### Table of mean nearest-neighbour distance and density: crystals of space group I4mm

For 12 crystals of space group I4mm, the mean nearest-neighbour distance and density were calculated with PBE, using VASP. The values are collected below. The mean atomic mass is not a calculated result. It follows directly from the formula.

```json
[
  {"crystal": "Sc4Al2GaN7", "mean nearest-neighbour distance (Å)": 2.07, "mean atomic mass (u)": 28.68, "density (g/cm³)": 4.513},
  {"crystal": "YSc3Al3N7", "mean nearest-neighbour distance (Å)": 2.05, "mean atomic mass (u)": 28.77, "density (g/cm³)": 4.364},
  {"crystal": "YSc4Al2N7", "mean nearest-neighbour distance (Å)": 2.11, "mean atomic mass (u)": 30.05, "density (g/cm³)": 4.386},
  {"crystal": "YScGaN3", "mean nearest-neighbour distance (Å)": 2.15, "mean atomic mass (u)": 40.93, "density (g/cm³)": 5.453},
  {"crystal": "ReMo2TeO12", "mean nearest-neighbour distance (Å)": 1.86, "mean atomic mass (u)": 43.61, "density (g/cm³)": 5.173},
  {"crystal": "Sr2ScS3F", "mean nearest-neighbour distance (Å)": 2.45, "mean atomic mass (u)": 47.91, "density (g/cm³)": 3.228},
  {"crystal": "LaRuSi3", "mean nearest-neighbour distance (Å)": 2.53, "mean atomic mass (u)": 64.85, "density (g/cm³)": 5.909},
  {"crystal": "LaGaNi2Si", "mean nearest-neighbour distance (Å)": 2.51, "mean atomic mass (u)": 70.82, "density (g/cm³)": 6.816},
  {"crystal": "BaNi2SiGe", "mean nearest-neighbour distance (Å)": 2.54, "mean atomic mass (u)": 71.09, "density (g/cm³)": 5.820},
  {"crystal": "CuRh2Mo2", "mean nearest-neighbour distance (Å)": 2.69, "mean atomic mass (u)": 92.25, "density (g/cm³)": 10.705},
  {"crystal": "Sn5Te2SeS2", "mean nearest-neighbour distance (Å)": 2.85, "mean atomic mass (u)": 99.18, "density (g/cm³)": 5.555},
  {"crystal": "InCu2AuSn2", "mean nearest-neighbour distance (Å)": 2.76, "mean atomic mass (u)": 112.72, "density (g/cm³)": 9.225}
]
```

Crystals with a higher mean atomic mass mostly have a larger mean nearest-neighbour distance as well, though not in every case. One case against the tendency: ReMo2TeO12 has a mean atomic mass of 43.61 u and Sc4Al2GaN7 one of 28.68 u, but the mean nearest-neighbour distance of ReMo2TeO12 (1.86 Å) is smaller than that of Sc4Al2GaN7 (2.07 Å). The largest mean nearest-neighbour distance in the set belongs to Sn5Te2SeS2 at 2.85 Å, the smallest to ReMo2TeO12 at 1.86 Å.